Computed band gaps for crystals that contain magnesium

This table gives calculated values, not measured ones: the band gaps of 8 crystals that contain magnesium, obtained with PBE+D3(BJ) in GPAW 26.7.0. All calculations use structures relaxed beforehand with PBEsol. Unlike the other columns, the mean atomic mass requires no calculation beyond the formula.

```
crystal  structure  mean atomic mass (u)  band gap (eV)
MgAl2O4        R3m                  20.3            4.6
MgSiN2         R3m                  20.1            1.6
MgTe     rock salt                  76.0            0.5
MgGeN2         R3m                  31.2            0.3
MgGaIn       I-4m2                  69.6            0.0
MgIn2Sb         Cm                  93.9            0.0
MgSn3         Cmmm                  95.1            0.0
MgSnN2         R3m                  42.8            0.0
```

Replacing one element by the next heavier one in its group lowers the band gap at each step: MgSiN2 1.6 eV, MgGeN2 0.3 eV, MgSnN2 0.0 eV. Where the mean atomic mass is higher, the band gap is mostly smaller. The tendency does not hold between MgTe and MgSnN2: the mean atomic mass is 76.0 u for MgTe and 42.8 u for MgSnN2, but the band gap is 0.5 eV for MgTe and 0.0 eV for MgSnN2, so MgTe has the larger band gap. MgAl2O4 and MgSiN2 have nearly the same mean atomic mass (20.3 u and 20.1 u) but clearly different values of the band gap (4.6 eV and 1.6 eV).

PBE+D3(BJ) usually gives band gaps below the measured values.